# Calculated substitution energy, change in volume per atom and distance to the site's neighbours of phosphorus-doped crystals

Listed here are 11 phosphorus-doped crystals with their substitution energy, change in volume per atom and distance to the site's neighbours. The values come from calculations with PET-OMat-S+D3(BJ), run in UPET 0.3.1.

```
crystal	crystal structure	defect	substitution energy (eV)	change in volume (%)	mean distance to neighbours (Å)
Cd2HgS3	P3m1	P-doped, cell of 36 atoms	2.01	0.17	2.467
ZrZnN2	P3m1	P-doped, cell of 36 atoms	1.30	2.50	2.470
BiSb3Te3Se3	R3m	P-doped, cell of 30 atoms	0.94	-1.91	2.689
WMoSe3S	P3m1	P-doped, −2% biaxial strain in the (0001) plane, cell of 24 atoms	0.76	-0.76	2.450
Mg2Zn2HgSe5	I-4m2	P-doped, cell of 50 atoms	2.35	-0.23	2.421
W2Mo2Se7S	Cm	P-doped, cell of 24 atoms	0.96	-0.94	2.439
Al3Ga5Se4S4	P3m1	P-doped, cell of 48 atoms	1.92	-0.06	2.322
Ga2SeS	P6_3mc	P-doped, −1.5% biaxial strain in the (0001) plane, cell of 32 atoms	1.66	-0.79	2.316
Bi3SbTe6	P1	P-doped, cell of 30 atoms	1.04	-2.09	2.759
Sb3TeSe2	P-3m1	P-doped, cell of 48 atoms	0.70	-1.32	2.964
Ga4TeSe2S	P3m1	P-doped, cell of 32 atoms	1.30	-0.57	2.363
```

Crystals with a higher substitution energy tend to have a larger change in volume per atom as well. Against the trend, P-doped Mg2Zn2HgSe5 combines a higher substitution energy than P-doped ZrZnN2 (2.35 eV versus 1.30 eV) with a smaller change in volume per atom (−0.23 % versus 2.50 %). Averaged over the 3 crystals that contain antimony, the substitution energy is 0.89 eV, against 1.53 eV for the rest.

Neutral defects are assumed throughout, with energies for atoms exchanged with the pure elements.